### Calculated density of states near the Fermi level and distance to the site's neighbours for a set of point defects in crystals that contain selenium

Tabulated are calculated density of states near the Fermi level and distance to the site's neighbours (PBEsol, GPAW) for 18 point defects in crystals that contain selenium.

```json
[
  {"crystal": "Cu3Se2", "crystal structure": "P-42_1m", "defect": "25% Cl", "DOS within 0.4 eV of the Fermi level (states/eV per atom)": 0.48, "mean distance to neighbours (Å)": 2.5580},
  {"crystal": "CuSe2", "crystal structure": "Pnnm", "defect": "25% S", "DOS within 0.4 eV of the Fermi level (states/eV per atom)": 0.46, "mean distance to neighbours (Å)": 2.3748},
  {"crystal": "TiSe2", "crystal structure": "–", "defect": "25% Sc, sheet", "DOS within 0.4 eV of the Fermi level (states/eV per atom)": 0.29, "mean distance to neighbours (Å)": 2.6304},
  {"crystal": "NbSeS", "crystal structure": "–", "defect": "14.3% Bi, sheet", "DOS within 0.4 eV of the Fermi level (states/eV per atom)": 0.47, "mean distance to neighbours (Å)": 2.8026},
  {"crystal": "Sr5Si2Se", "crystal structure": "P4/mmm", "defect": "20% La", "DOS within 0.4 eV of the Fermi level (states/eV per atom)": 0.70, "mean distance to neighbours (Å)": 3.2777},
  {"crystal": "TiSnSe4", "crystal structure": "–", "defect": "16.7% In, sheet", "DOS within 0.4 eV of the Fermi level (states/eV per atom)": 0.31, "mean distance to neighbours (Å)": 2.7347},
  {"crystal": "SnTeSe", "crystal structure": "–", "defect": "14.3% I, sheet", "DOS within 0.4 eV of the Fermi level (states/eV per atom)": 0.32, "mean distance to neighbours (Å)": 3.1555},
  {"crystal": "GaIn2Te2Se", "crystal structure": "P3m1", "defect": "12.5% Pb", "DOS within 0.4 eV of the Fermi level (states/eV per atom)": 0.41, "mean distance to neighbours (Å)": 3.1171},
  {"crystal": "PtSe2", "crystal structure": "–", "defect": "12.5% P, sheet", "DOS within 0.4 eV of the Fermi level (states/eV per atom)": 0.26, "mean distance to neighbours (Å)": 2.3364},
  {"crystal": "NbMoSe4", "crystal structure": "–", "defect": "25% Ga, sheet", "DOS within 0.4 eV of the Fermi level (states/eV per atom)": 0.48, "mean distance to neighbours (Å)": 2.6103},
  {"crystal": "VCuSeS", "crystal structure": "Pmm2", "defect": "12.5% Cd", "DOS within 0.4 eV of the Fermi level (states/eV per atom)": 0.43, "mean distance to neighbours (Å)": 2.5581},
  {"crystal": "KCu4Se3", "crystal structure": "P4/mmm", "defect": "Hf-doped, cell of 32 atoms", "DOS within 0.4 eV of the Fermi level (states/eV per atom)": 0.24, "mean distance to neighbours (Å)": 2.9895},
  {"crystal": "TaWSeS3", "crystal structure": "–", "defect": "25% Br, sheet", "DOS within 0.4 eV of the Fermi level (states/eV per atom)": 0.38, "mean distance to neighbours (Å)": 2.6236},
  {"crystal": "GaTlTeSe", "crystal structure": "–", "defect": "25% As, sheet", "DOS within 0.4 eV of the Fermi level (states/eV per atom)": 0.15, "mean distance to neighbours (Å)": 2.6551},
  {"crystal": "HfTeSe", "crystal structure": "–", "defect": "14.3% As, sheet", "DOS within 0.4 eV of the Fermi level (states/eV per atom)": 0.20, "mean distance to neighbours (Å)": 2.6314},
  {"crystal": "TaSe2", "crystal structure": "–", "defect": "V-doped, sheet, cell of 36 atoms", "DOS within 0.4 eV of the Fermi level (states/eV per atom)": 0.49, "mean distance to neighbours (Å)": 2.5217},
  {"crystal": "Se", "crystal structure": "Pm-3m", "defect": "I-doped, cell of 64 atoms", "DOS within 0.4 eV of the Fermi level (states/eV per atom)": 0.50, "mean distance to neighbours (Å)": 2.9741},
  {"crystal": "NbWSe4", "crystal structure": "–", "defect": "25% Bi, sheet", "DOS within 0.4 eV of the Fermi level (states/eV per atom)": 0.35, "mean distance to neighbours (Å)": 2.8065}
]
```

Density of states near the Fermi level and distance to the site's neighbours show no clear relation in this table.